### Formation energy, elastic constant C33 and shear modulus of crystals that contain silver

The formation energy, elastic constant C33 and shear modulus shown here for 13 crystals that contain silver were not measured but calculated, with PBEsol as implemented in VASP.

| crystal | structure | formation energy (eV/atom) | C33 (GPa) | shear modulus (GPa) |
|---|---|---|---|---|
| AlAg | R-3m | −0.0723 | 190.41 | 40.0 |
| KMnAgS2 | I-4m2 | −0.6100 | 49.76 | 13.4 |
| Cs2TiAg2Te4 | P4_2/mcm | −0.7179 | 30.05 | 11.7 |
| ScGaAg2S4 | I-42m | −0.7931 | 75.27 | 10.8 |
| CoAgO2 | P6_3/mmc | −0.8639 | 385.52 | 57.6 |
| ScAg4 | I4/m | −0.2306 | 142.95 | 44.1 |
| LiAgSnN2 | P-4m2 | 0.2339 | 122.59 | 40.9 |
| HfTiAg | I4mm | −0.0915 | 157.27 | 52.5 |
| AlAgHg2Te4 | I-42m | −0.2180 | 56.46 | 15.8 |
| BaAgBi | P6_3/mmc | −0.6760 | 44.05 | 24.8 |
| TiCuAg | P3m1 | 0.0982 | 213.62 | 29.7 |
| GaInAg2O4 | P-3m1 | −1.1734 | 376.44 | 36.0 |
| SrAg2Ge2 | I4/mmm | −0.3821 | 124.94 | 36.7 |

The shear modulus was highest for CoAgO2, at 57.6 GPa, and lowest for ScGaAg2S4, at 10.8 GPa. The shear modulus and the elastic constant C33 tended to rise together: where the shear modulus was higher, the elastic constant C33 was usually higher as well. This did not hold for ScAg4 and GaInAg2O4. The shear modulus of ScAg4, 44.1 GPa, exceeded that of GaInAg2O4, 36.0 GPa, but the elastic constant C33 of ScAg4 was lower, at 142.95 GPa against 376.44 GPa. LiAgSnN2 and TiCuAg also departed from the tendency: the shear modulus of LiAgSnN2 was higher (40.9 GPa compared with 29.7 GPa), but its elastic constant C33 (122.59 GPa) was lower than the elastic constant C33 of TiCuAg (213.62 GPa). Although the shear modulus of GaInAg2O4, 36.0 GPa, was close to that of SrAg2Ge2, 36.7 GPa, their elastic constant C33 differed markedly, at 376.44 GPa and 124.94 GPa.

Calculations of this kind did not establish whether all of these crystals could be made, and some of them existed only on paper.